The table below lists the density, mean nearest-neighbour distance, net spin moment per atom and degree of spin polarisation near the Fermi level of 8 crystals that contain boron, calculated with PBEsol in VASP.

```
crystal    structure  density (g/cm³)  mean nearest-neighbour distance (Å)  net moment per atom (μB)  degree of spin polarisation (%)
GdCo3B2       P6/mmm             9.30                                 2.20                      1.16                                2
Fe3CoB2         Fmm2             8.03                                 2.11                      0.99                                4
Co2B          I4/mcm             8.52                                 2.10                      0.60                               50
FePtB2         I-4m2            12.33                                 2.00                      0.19                               72
CoPtB           Fmmm            14.01                                 2.24                      0.34                               52
FeCo2NiB4       Amm2             7.47                                 1.95                      0.04                                4
MnMoB2         I-4m2             7.81                                 2.01                      0.42                               24
Al2FeB6         C2/m             3.99                                 1.91                      0.21                               13
```

The mean nearest-neighbour distance ranges from 1.91 Å for Al2FeB6 to 2.24 Å for CoPtB. As a rule, though with some exceptions, the crystals with the larger mean nearest-neighbour distances also have the higher densities.

Fe3CoB2 goes against this trend. Its mean nearest-neighbour distance is larger than that of FePtB2, 2.11 Å against 2.00 Å. Yet its density is lower, 8.03 g/cm³ against 12.33 g/cm³. Although their mean nearest-neighbour distances are close (2.00 Å for FePtB2, 2.01 Å for MnMoB2), the densities of FePtB2 and MnMoB2 differ clearly: 12.33 g/cm³ against 7.81 g/cm³.